For 6 crystals that contain nickel, the table reports formation energy, volume per atom and density as obtained from calculations with PET-OMat-S. These calculations were carried out in UPET. The mean atomic mass is not a calculated result. It follows directly from the chemical formula.

```
crystal,structure,formation energy (eV/atom),mean atomic mass (u),volume per atom (Å³),density (g/cm³)
InNiAuPd,P3m1,0.0859,119.23,16.713,11.85
NiPdPt2Ge4,Pm,-0.4134,105.72,16.056,10.93
NiPtSi2,Pmc2_1,-0.5663,77.49,13.701,9.39
Ni3Cu3Sn2,R-3m,-0.0635,75.52,13.613,9.21
Co2NiAg,P4/mmm,0.3270,71.11,12.582,9.38
Mn3Ni3AsP2,P-6,-0.4762,53.08,11.896,7.41
```

Ordered by volume per atom, the crystals stand in the same sequence as when ordered by mean atomic mass. There is no exception.